The following values of transverse speed of sound and Drude plasma energy for 12 crystals that contain copper are calculated, not measured. The calculations used PBEsol as implemented in VASP.

| crystal | transverse speed of sound (km/s) | Drude plasma energy (eV) |
|---|---|---|
| Al2Cu (P-3m1) | 3.55 | 7.584 |
| CuPt (WC type) | 2.27 | 6.963 |
| InCuPd2 (I4/mmm) | 2.21 | 6.916 |
| CuRu3 (P-6m2) | 3.39 | 6.669 |
| CoCu2Ag (P-6m2) | 2.36 | 6.544 |
| CuIr3 (Cu3Au type) | 2.55 | 6.502 |
| Li3Cu (Cu3Au type) | 2.28 | 6.080 |
| NiCuRu (I4mm) | 2.99 | 5.536 |
| Al3NiCuRu (P3m1) | 2.82 | 5.341 |
| Cu3Ir (Cu3Au type) | 2.25 | 5.217 |
| LiCu2P2 (I4/mmm) | 2.93 | 4.869 |
| Sr2NiCuP2 (P-6m2) | 3.08 | 3.441 |

The Drude plasma energy shows no obvious dependence on the transverse speed of sound across the table. Although the transverse speed of sound is nearly equal for CuPt and Cu3Ir (2.27 km/s against 2.25 km/s), their Drude plasma energy differs markedly: 6.963 eV against 5.217 eV.

The Drude plasma energy is highest for Al2Cu, at 7.584 eV, and lowest for Sr2NiCuP2, at 3.441 eV. The 3 crystals that contain nickel have a mean Drude plasma energy of 4.773 eV. For the remainder the mean is 6.372 eV.